Densities of states near the Fermi level of crystals that contain lanthanum, calculated values

For this sheet I ran optB88-vdW calculations in SIESTA on 11 crystals that contain lanthanum. The table gives the resulting densities of states near the Fermi level. I did not relax the structures again, as this had been done beforehand with PBE. I did not calculate the mean atomic mass. It is fixed by the chemical formula alone.

```
crystal     structure  DOS within 0.2 eV of the Fermi level (states/eV per atom)  mean atomic mass (u)
LaTiAl2O6      P4/mmm                                                        0.2                    34
La2AlBiO6      P4/mmm                                                        0.2                    61
La2TiFeO6      P4/mmm                                                        0.3                    48
LaRhGe3          I4mm                                                        0.3                    92
LaAlPb         I4_1md                                                        0.5                   124
La2FeCoO6      P4/mmm                                                        0.6                    49
La2MoSbS2       P-4m2                                                        0.8                    93
La2MoSbSe2      P-4m2                                                        0.8                   109
La2Al3Fe         R-3m                                                        0.9                    69
La2MoSbTe2      P-4m2                                                        1.0                   125
La2Sn        P6_3/mmc                                                        1.7                   132
```

Split into two groups, the table gives a mean density of states near the Fermi level of 0.3 states/eV per atom for the 4 crystals that contain oxygen and 0.9 states/eV per atom for all others. Crystals with a higher density of states near the Fermi level mostly have a higher mean atomic mass as well. I note an exception in La2Al3Fe and LaAlPb: La2Al3Fe has the higher density of states near the Fermi level (0.9 states/eV per atom, against 0.5 states/eV per atom for LaAlPb), while its mean atomic mass of 69 u is lower than the 124 u of LaAlPb.